Films that contain silicon, computed minimum direct gap and ionisation energy

Calculations with HSE06@PBE in GPAW were carried out for 10 films that contain silicon. The table gives the resulting minimum direct gap and ionisation energy. The structures used here are those obtained from a relaxation with PBEsol.

```
crystal         crystal structure              film  minimum direct gap (eV)  ionisation energy (eV)
SiGe2Sn(110)                I-42d  10.3 Å, H-capped                      1.6                   4.776
Si3N4(0001)                P6_3/m             4.4 Å                      2.8                   6.737
Li2CdSiO4(100)               C2/m             4.8 Å                      3.6                   4.473
SiC(10-10)                 P6_3mc   5.3 Å, H-capped                      4.2                   5.731
SiGeN2O(001)                 P2_1            14.4 Å                      4.5                   7.461
SnSiO4(010)                    Pc            16.0 Å                      4.6                   9.652
Ga2SiGeO7(010)                 Cm            12.4 Å                      4.7                   8.972
CaLi2SiO4(100)              I-42m            12.6 Å                      5.6                   8.212
HfSiO4(110)              I4_1/amd             4.7 Å                      5.8                   9.116
Al2Si2O7(001)                C2/c             8.8 Å                      6.6                   8.300
```

The ionisation energy ranges from 4.473 eV for Li2CdSiO4(100) to 9.652 eV for SnSiO4(010). In most cases, a crystal with a higher ionisation energy also has a larger minimum direct gap. SnSiO4(010) and Al2Si2O7(001) run against this tendency. SnSiO4(010) has the higher ionisation energy of the two (9.652 eV against 8.300 eV), yet its minimum direct gap is smaller (4.6 eV against 6.6 eV). Of the crystals in the table, 7 contain oxygen. Their mean ionisation energy is 8.027 eV, while that of the other crystals is 5.748 eV.